### Results for films with (11-20) faces: minimum direct gap, electron affinity and ionisation energy

Listed here are minimum direct gap, electron affinity and ionisation energy for 11 films with (11-20) faces. They were obtained from calculations with VASP 6.6.1 at the HSE06 level. The crystal structures had been relaxed with PBE before these calculations.

```
crystal          crystal structure             film  minimum direct gap (eV)  electron affinity (eV)  ionisation energy (eV)
CaGa2As2(11-20)               R-3m            4.0 Å                    1.709                    2.72                     4.4
TiHgN2(11-20)                 P3m1            3.4 Å                    2.807                    2.40                     5.1
SrMgTeSe(11-20)                R3m            8.7 Å                    2.593                    2.51                     5.1
SiGe3(11-20)                  P3m1  8.0 Å, H-capped                    2.365                    3.08                     5.1
Si3GeSn2(11-20)               P3m1  6.3 Å, H-capped                    2.132                    3.08                     5.2
Pb3SeS2(11-20)               P-3m1            4.3 Å                    2.532                    2.91                     5.3
GaInSb2(11-20)                P3m1            4.5 Å                    1.951                    3.52                     5.5
Al2PN(11-20)                  P3m1            8.7 Å                    1.958                    3.59                     5.5
Li4SeS(11-20)                 R-3m            4.2 Å                    4.189                    1.73                     5.8
AlB3N4(11-20)                 P3m1            6.8 Å                    3.434                    2.75                     6.2
LuF3(11-20)                  P-3m1            5.8 Å                    8.413                    1.46                     9.9
```

There is a tendency for the minimum direct gap to be smaller in crystals whose electron affinity is larger, with some exceptions. The tendency does not hold for SiGe3(11-20) compared with CaGa2As2(11-20). With a larger electron affinity (3.08 eV, against 2.72 eV for CaGa2As2(11-20)), SiGe3(11-20) has a larger minimum direct gap, 2.365 eV against 1.709 eV. The largest electron affinity in the table belongs to Al2PN(11-20) (3.59 eV), the smallest to LuF3(11-20) (1.46 eV).